## Substitution energy, distance to the site's neighbours and change in volume per atom for a set of point defects in crystals that contain sulfur

Below are calculated values of substitution energy, distance to the site's neighbours and change in volume per atom for 10 point defects in crystals that contain sulfur. The calculations used PBEsol in GPAW.

| crystal | crystal structure | defect | substitution energy (eV) | mean distance to neighbours (Å) | change in volume (%) |
|---|---|---|---|---|---|
| Al2CS | P3m1 | Sn-doped, cell of 36 atoms | 3.3 | 2.135 | 1.50 |
| CdS | rock salt | Sb-doped, cell of 32 atoms | 2.5 | 2.830 | 2.23 |
| Ga2TeS2 | I4_1md | Hg-doped, cell of 30 atoms | 1.8 | 2.631 | 1.44 |
| SnSeS | I4_1md | Bi-doped, cell of 24 atoms | 0.9 | 2.792 | 1.46 |
| SrB4S7 | Pmn2_1 | La-doped, cell of 48 atoms | 0.8 | 3.188 | -1.14 |
| Cd3TeSeS | P3m1 | In-doped, cell of 36 atoms | 0.7 | 2.706 | 0.91 |
| ZnS | wurtzite | Cd-doped, cell of 36 atoms | 0.5 | 2.481 | 1.41 |
| Pb3SeS2 | P-3m1 | In-doped, cell of 24 atoms | 0.5 | 2.828 | -1.46 |
| Ba3Sc2S6 | I4/mmm | Sr-doped, cell of 33 atoms | 0.4 | 3.500 | -0.66 |
| Cd2SeS | R3m | Al-doped, −3% biaxial strain in the (0001) plane, cell of 28 atoms | -0.1 | 2.369 | -0.16 |

The substitution energy ranges from -0.1 eV for Al-doped Cd2SeS to 3.3 eV for Sn-doped Al2CS. Sorting by change in volume per atom roughly sorts by substitution energy in the same direction. The match is not exact. Cd-doped ZnS and La-doped SrB4S7 do not fit the tendency. The change in volume per atom is 1.41 % for Cd-doped ZnS and -1.14 % for La-doped SrB4S7. The substitution energy is 0.5 eV for Cd-doped ZnS and 0.8 eV for La-doped SrB4S7, so the substitution energy of Cd-doped ZnS is lower. Defect energies refer to neutral defects. The reference for added or removed atoms is the pure elements.